# Minimum optical phonon frequency, formation energy and band gap for a set of crystals that contain nitrogen

Calculations with the unnamed plane-wave code at the PBE level furnish the minimum optical phonon frequency, formation energy and band gap of the 13 crystals that contain nitrogen collected in the following table.

| crystal | structure | min. optical phonon at Γ (cm⁻¹) | formation energy (eV/atom) | band gap (eV) |
|---|---|---|---|---|
| Sc4AlN5 | R-3m | 121.31 | -1.71 | 0.192 |
| ZrHf5N6 | P-62m | 135.12 | -1.64 | 0.000 |
| Hf3CN2 | I4/mmm | 125.18 | -1.49 | 0.000 |
| Ti4AlN3 | P6_3/mmc | 67.23 | -1.47 | 0.000 |
| Sc3GaN4 | P4/mmm | -60.28 | -1.38 | 0.280 |
| YSc3InN5 | R3m | 85.08 | -1.37 | 0.539 |
| TiTaN2 | I4_1/amd | 106.11 | -1.32 | 0.000 |
| ZrTi7N4 | Amm2 | 70.07 | -1.28 | 0.000 |
| Zr3InN4 | Pm-3m | 133.97 | -1.09 | 0.000 |
| AlB2N3 | R3 | 256.04 | -0.93 | 4.953 |
| Al2GaBN4 | Pm | -148.95 | -0.89 | 3.182 |
| AlGa2N3 | P3m1 | 121.45 | -0.74 | 2.141 |
| W2MoN3 | Cm | 123.43 | -0.16 | 0.000 |

Within this table, the minimum optical phonon frequency and the band gap show no clear relation to one another. The minimum optical phonon frequency ranges from -148.95 cm⁻¹ for Al2GaBN4 to 256.04 cm⁻¹ for AlB2N3. A similar minimum optical phonon frequency does not guarantee a similar band gap: AlGa2N3 (121.45 cm⁻¹) and W2MoN3 (123.43 cm⁻¹) have band gaps of 2.141 eV and 0.000 eV respectively. Averaged over the 3 crystals that contain gallium, the minimum optical phonon frequency is -29.26 cm⁻¹, compared with 122.35 cm⁻¹ for the others.

Where a phonon frequency in the table is negative, it stands for an imaginary frequency. Such a frequency means that the crystal is not stable in the structure considered.